# Transverse speed of sound, volume per atom and Young's modulus for a set of crystals of space group C2/c

The table below lists the transverse speed of sound, volume per atom and Young's modulus of 15 crystals of space group C2/c, calculated with SevenNet-0 in SevenNet 0.13.0.

```
crystal    transverse speed of sound (km/s)  volume per atom (Å³)  Young's modulus (GPa)
YMn2O4                                 3.03                  13.4                 113.33
Ba2TeO5                                2.25                  16.7                  81.06
Fe4B3                                  3.64                   8.6                 249.72
Li6Hf2S7                               2.57                  18.5                  62.43
Li6Hf2Se7                              2.03                  21.5                  50.93
Sr2TeO5                                2.94                  14.8                 118.89
FeTeO4F                                2.45                  14.9                  64.24
TiVO4                                  3.50                  10.6                 143.20
CuSi2SnO6                              2.93                  13.2                  92.69
BaCuAgO2                               1.90                  18.4                  59.59
Ca2TeO5                                3.30                  13.3                 124.15
LuScSi2O7                              3.67                  12.3                 169.14
YNbO4                                  3.09                  12.8                 134.95
CeSnO4                                 3.01                  13.4                 158.48
FeSO4F                                 2.94                  12.5                  69.15
```

By and large, Young's modulus increases along with transverse speed of sound across these crystals. Compare Ca2TeO5 with CeSnO4. The transverse speed of sound of Ca2TeO5 is higher (3.30 km/s against 3.01 km/s), yet its Young's modulus (124.15 GPa) is lower than that of CeSnO4 (158.48 GPa). At the top of the Young's modulus range sits Fe4B3 with 249.72 GPa. At the bottom is Li6Hf2Se7 with 50.93 GPa.